**Density of states near the Fermi level and distance to the site's neighbours for a set of point defects in crystals that contain germanium**

Listed below are the density of states near the Fermi level and distance to the site's neighbours of 13 point defects in crystals that contain germanium. All values were obtained from calculations with rev-vdW-DF2 in CP2K 2026.2.

<table>
<tr><th>crystal</th><th>crystal structure</th><th>defect</th><th>DOS within 0.4 eV of the Fermi level (states/eV per atom)</th><th>mean distance to neighbours (Å)</th></tr>
<tr><td>SiGe5Sn4</td><td>R3m</td><td>6.67% N</td><td>0.22</td><td>2.22</td></tr>
<tr><td>Sc4Ge3</td><td>I-43d</td><td>8.33% Sn</td><td>0.55</td><td>2.96</td></tr>
<tr><td>Ge5Sn3</td><td>R3</td><td>Si-doped, cell of 32 atoms</td><td>0.39</td><td>2.50</td></tr>
<tr><td>Ge</td><td>diamond</td><td>12.5% As</td><td>0.29</td><td>2.57</td></tr>
<tr><td>Ge2Sb2Te5</td><td>P-3m1</td><td>Y-doped, cell of 36 atoms</td><td>0.22</td><td>3.08</td></tr>
<tr><td>NbGeC2</td><td>P3m1</td><td>25% Ta</td><td>0.32</td><td>2.06</td></tr>
<tr><td>TiSiGe</td><td>Imm2</td><td>20% Al</td><td>0.60</td><td>2.80</td></tr>
<tr><td>Hf4Ni7Ge6</td><td>Im-3m</td><td>14.3% Pd</td><td>0.73</td><td>2.56</td></tr>
<tr><td>Ti2GeC</td><td>P6_3/mmc</td><td>25% Si</td><td>0.55</td><td>2.64</td></tr>
<tr><td>GeSnTe2</td><td>Pmn2_1</td><td>25% Bi</td><td>0.21</td><td>3.09</td></tr>
<tr><td>Ca2Ge2Sn</td><td>P4/mbm</td><td>25% Sb</td><td>0.37</td><td>2.73</td></tr>
<tr><td>LaIrGe3</td><td>I4mm</td><td>In-doped, cell of 25 atoms</td><td>0.33</td><td>2.60</td></tr>
<tr><td>W3MoSi4Ge4</td><td>I4mm</td><td>25% In</td><td>0.28</td><td>2.81</td></tr>
</table>

In this set of crystals, the density of states near the Fermi level shows no clear dependence on the distance to the site's neighbours. Of the crystals listed, Hf4Ni7Ge6 with 14.3% Pd has the highest density of states near the Fermi level, at 0.73 states/eV per atom, and GeSnTe2 with 25% Bi the lowest, at 0.21 states/eV per atom. TiSiGe with 20% Al and W3MoSi4Ge4 with 25% In have nearly the same distance to the site's neighbours (2.80 Å and 2.81 Å), but clearly different values of the density of states near the Fermi level (0.60 states/eV per atom and 0.28 states/eV per atom).